This brief covers 14 elemental crystals. Their Debye temperature, Young's modulus and longitudinal speed of sound, as listed in the table, were calculated with MACE-MPA-0 in MACE.

| crystal | elastic Debye temperature (K) | Young's modulus (GPa) | longitudinal speed of sound (km/s) |
|---|---|---|---|
| Te (Pm-3m) | 131.3 | 28.0 | 2.92 |
| Sb (bcc) | 140.8 | 33.2 | 3.26 |
| Ta (bcc) | 185.2 | 97.3 | 3.89 |
| Sb (Pm-3m) | 202.3 | 61.9 | 3.42 |
| Hf (P6/mmm) | 264.7 | 171.8 | 4.07 |
| Ge (R-3) | 282.7 | 81.1 | 4.39 |
| As (Pm-3m) | 323.9 | 111.3 | 4.81 |
| Li (R-3m) | 360.1 | 13.2 | 6.03 |
| W (bcc) | 372.0 | 398.1 | 5.46 |
| Si (Cmcm) | 519.6 | 103.9 | 7.70 |
| Si (diamond) | 561.9 | 124.0 | 8.16 |
| Cr (bcc) | 625.1 | 334.4 | 7.23 |
| C (P4_32_12) | 2047.7 | 1001.0 | 16.88 |
| C (Ia-3) | 2201.9 | 1082.4 | 17.28 |

Crystals with a higher Young's modulus tend to have a higher Debye temperature as well. The tendency does not hold for Ta and Li. Although Ta has a higher Young's modulus (97.3 GPa, against 13.2 GPa for Li), its Debye temperature of 185.2 K is lower than the 360.1 K of Li. The comparison of Hf with Si (Cmcm) yields a further exception. Of the two, Hf has the higher Young's modulus, 171.8 GPa as opposed to 103.9 GPa. Its Debye temperature, however, is lower: 264.7 K for Hf against 519.6 K for Si (Cmcm). The Young's modulus ranges from 13.2 GPa for Li to 1082.4 GPa for C (Ia-3).